**Calculated change in volume per atom and distance to the site's neighbours of point defects in crystals that contain nitrogen**

The following entries cover 8 point defects in crystals that contain nitrogen. Their change in volume per atom and distance to the site's neighbours are calculated values, obtained with LDA in VASP.

\begin{tabular}{lrrrr}
\hline
crystal & crystal structure & defect & change in volume (\%) & mean distance to neighbours (Å) \\
\hline
Si3N4 & I-43d & C-doped, cell of 28 atoms & 1.20 & 1.8124 \\
Hf3CN2 & P-3m1 & B-doped, cell of 24 atoms & 0.96 & 2.2709 \\
HfWN & P31m & 11.1\% C & 0.33 & 2.1556 \\
CrMoN2 & P3m1 & 25\% Mn & 0.14 & 2.0222 \\
Sc7AlN8 & Cmmm & Hf-doped, cell of 32 atoms & -0.01 & 2.1975 \\
Ta2VN3 & P-6 & 8.33\% Nb, −2.25\% biaxial strain in the (0001) plane & -0.05 & 2.1029 \\
Ga3As2N & P3m1 & Ge-doped, cell of 24 atoms & -0.23 & 2.3519 \\
AlBPN & P-6m2 & 11.1\% Sn & -0.76 & 1.9975 \\
\hline
\end{tabular}

Across the table, the change in volume per atom does not follow the distance to the site's neighbours in any evident way. Of the crystals listed, Ge-doped Ga3As2N has the largest distance to the site's neighbours, at 2.3519 Å, and C-doped Si3N4 the smallest, at 1.8124 Å.